Crystals of space group P3m1 and their calculated minimum direct gap, effective hole mass and effective electron mass

The table below contains 10 crystals of space group P3m1, together with their minimum direct gap, effective hole mass and effective electron mass as calculated in SIESTA with PBE.

| crystal | minimum direct gap (eV) | hole mass (mₑ) | electron mass (mₑ) |
|---|---|---|---|
| ZnBe3Hg2Te6 | 0.697 | 0.247 | 0.10 |
| Al5BN6 | 4.063 | 0.786 | 0.36 |
| Zn5GeO6 | 0.989 | 3.032 | 0.21 |
| Mg2Cd2HgS5 | 0.884 | 0.425 | 0.17 |
| MgZn5Hg2Te8 | 0.462 | 0.217 | 0.05 |
| Mg2Cd2HgSe5 | 0.504 | 0.255 | 0.09 |
| SiC3O8 | 1.954 | 1.470 | 0.75 |
| Mg2Cd2HgTe5 | 0.636 | 0.235 | 0.09 |
| ZnCd3Se4 | 0.735 | 0.210 | 0.07 |
| Zn5CdO6 | 0.302 | 0.432 | 0.11 |

The table shows a tendency for the effective hole mass to be larger in crystals whose effective electron mass is larger. An exception is found in ZnBe3Hg2Te6 and Mg2Cd2HgSe5: although the effective electron mass of ZnBe3Hg2Te6 is larger (0.10 mₑ against 0.09 mₑ), its effective hole mass is smaller than that of Mg2Cd2HgSe5 (0.247 mₑ against 0.255 mₑ).